**Computed distance to the site's neighbours and gap between filled and empty levels in a set of tin-doped crystals**

This table holds calculated distance to the site's neighbours and gap between filled and empty levels for 11 tin-doped crystals. The method was HSE06, and the unnamed program.

| crystal | crystal structure | defect | mean distance to neighbours (Å) | gap between filled and empty levels (eV) |
|---|---|---|---|---|
| SrCaSb | I4/mmm | Sn-doped, cell of 30 atoms | 3.399 | 0.00 |
| GaCd2AgTe4 | I-42m | Sn-doped, cell of 32 atoms | 2.906 | 0.00 |
| InSb | wurtzite | Sn-doped, cell of 36 atoms | 2.789 | 0.00 |
| BP | wurtzite | Sn-doped, cell of 72 atoms | 2.331 | 0.00 |
| CuPN2 | I-42d | Sn-doped, cell of 40 atoms | 1.993 | 0.51 |
| CdAg2GeTe4 | I-42m | Sn-doped, cell of 32 atoms | 2.767 | 0.57 |
| ZnS | P6_3mc | Sn-doped, cell of 32 atoms | 2.695 | 1.55 |
| Pb3O4 | Pbam | Sn-doped, cell of 28 atoms | 2.104 | 2.00 |
| GeS2 | Fdd2 | Sn-doped, cell of 36 atoms | 2.404 | 3.54 |
| ZrO2 | Pca2_1 | Sn-doped, cell of 24 atoms | 2.165 | 5.47 |
| Sc2Ge2O7 | C2/m | Sn-doped, cell of 33 atoms | 1.932 | 5.89 |

The data indicate that a smaller gap between filled and empty levels is usually found alongside a larger distance to the site's neighbours. Compared with Sn-doped CuPN2, Sn-doped GeS2 has a larger distance to the site's neighbours, 2.404 Å against 1.993 Å. Its gap between filled and empty levels, however, is larger: 3.54 eV against 0.51 eV.

A further exception concerns Sn-doped CdAg2GeTe4 and Sn-doped BP. Sn-doped CdAg2GeTe4 has the larger distance to the site's neighbours of the two (2.767 Å against 2.331 Å), yet its gap between filled and empty levels is larger than that of Sn-doped BP (0.57 eV against 0.00 eV). Of the crystals listed, 3 contain oxygen. Their mean gap between filled and empty levels is 4.45 eV, while that of the others is 0.77 eV.